Point defects in crystals that contain molybdenum: change in volume per atom and distance to the site's neighbours

Below are the change in volume per atom and distance to the site's neighbours of 9 point defects in crystals that contain molybdenum. They were calculated, not measured. The method was PBE+D3(BJ), and the program was VASP 6.6.1.

```
crystal    crystal structure                                                              defect  change in volume (%)  mean distance to neighbours (Å)
MoSeS                   P3m1                                                              25% Br                 1.322                           2.6886
Mo2TeSe3                Pmm2                                                            16.7% As                -2.308                           2.5393
TaMoTe2S2              P-6m2                                          As-doped, cell of 24 atoms                 0.274                           2.5968
ReWMo2S8                Pmm2                                          In-doped, cell of 24 atoms                 3.190                           2.5361
MoSnS4                 P-6m2  Hf-doped, −2% biaxial strain in the (0001) plane, cell of 24 atoms                 0.628                           2.5053
WMoSeS3                 P3m1                                                             4.17% P                -0.490                           2.4206
ReMo3S8                 Imm2                                                            12.5% Sb                 4.651                           2.7446
MoTe2                 P2_1/m                                                              25% In                 4.011                           3.0142
WMoTe2Se2               Imm2                                                               25% P                -2.558                           2.4091
```

The distance to the site's neighbours ranges from 2.4091 Å for WMoTe2Se2 with 25% P to 3.0142 Å for MoTe2 with 25% In. Crystals with a larger distance to the site's neighbours mostly have a larger change in volume per atom as well. Mo2TeSe3 with 16.7% As does not fit this pattern when set beside Hf-doped MoSnS4. Its distance to the site's neighbours is larger, 2.5393 Å against 2.5053 Å. Its change in volume per atom is smaller, -2.308 % against 0.628 %. The tendency also fails for As-doped TaMoTe2S2 relative to In-doped ReWMo2S8. Here As-doped TaMoTe2S2 is the crystal with the larger distance to the site's neighbours, 2.5968 Å as opposed to 2.5361 Å. Its change in volume per atom, however, is smaller than that of In-doped ReWMo2S8, with 0.274 % as opposed to 3.190 %. Taken together, the 3 crystals that contain tungsten average 2.4553 Å in distance to the site's neighbours. The remaining crystals average 2.6815 Å. Mo2TeSe3 with 16.7% As and In-doped ReWMo2S8 are close in distance to the site's neighbours, with 2.5393 Å and 2.5361 Å. They are far apart in change in volume per atom, with -2.308 % and 3.190 %.